The table below lists the ionisation energy and electron affinity of 10 films that contain magnesium. All values were calculated with LDA in CP2K 2026.2. Before these calculations, the structures had been relaxed with another method, PBEsol.

| crystal | crystal structure | film | ionisation energy (eV) | electron affinity (eV) |
|---|---|---|---|---|
| MgZnSe2(11-20) | R3m | 10.2 Å | 5.95 | 3.9 |
| MgSiP2(110) | I-42d | 8.1 Å | 5.60 | 4.5 |
| MgTe(11-20) | wurtzite | 6.8 Å | 6.07 | 3.5 |
| MgSiN2(010) | Pna2_1 | 12.9 Å | 5.89 | 2.9 |
| MgCd2AsP(11-20) | P3m1 | 8.4 Å | 4.67 | 4.6 |
| MgZnO2(11-20) | P3m1 | 8.2 Å | 6.01 | 4.0 |
| Mg4ZnO5(100) | C2/m | 8.6 Å | 4.77 | 4.7 |
| MgO(11-20) | wurtzite | 6.6 Å | 5.84 | 3.0 |
| MgZn3O4(11-20) | R3m | 6.5 Å | 6.13 | 4.5 |
| MgGeO3(100) | C2/m | 10.7 Å | 6.65 | 4.9 |

The highest ionisation energy in the table belongs to MgGeO3(100) (6.65 eV). The lowest ionisation energy belongs to MgCd2AsP(11-20) (4.67 eV). In this table the ionisation energy and the electron affinity show no clear relation to each other. MgTe(11-20) and MgZn3O4(11-20) have nearly the same ionisation energy (6.07 eV and 6.13 eV), but clearly different electron affinities: 3.5 eV and 4.5 eV.